Crystals that contain zinc: band gaps

We calculate the band gaps of 9 crystals that contain zinc. We use PBE and run the calculations in PySCF. The table below shows the results. We take the structures as relaxed with PBEsol. Mean atomic mass is a property of the formula. It is not an output of the calculations.

```
crystal     structure  mean atomic mass (u)  band gap (eV)
Zn5HgTe5Se       P3m1                103.71           0.15
ZnSnO3            R-3                 46.42           1.40
ZnS          wurtzite                 48.72           2.25
YZnAgP2          P3m1                 64.82           0.36
Mg3ZnO4         Pm-3m                 25.29           2.22
Mg2ZnO3         P-3m1                 27.00           3.05
GdZn        CsCl type                111.31           0.00
ScZnAlC2        P-4m2                 32.27           0.58
ZnSe         wurtzite                 72.18           1.36
```

The table shows a trend. The band gap is usually smaller in crystals whose mean atomic mass is higher. An exception is ZnS against ScZnAlC2. Its mean atomic mass is higher (48.72 u against 32.27 u), yet its band gap is larger (2.25 eV against 0.58 eV). The band gap ranges from 0.00 eV for GdZn to 3.05 eV for Mg2ZnO3. Group the crystals. Those that contain oxygen (3 of them) average 2.22 eV in band gap. The remaining ones average 0.78 eV.

PBE tends to give band gaps that are smaller than measured ones.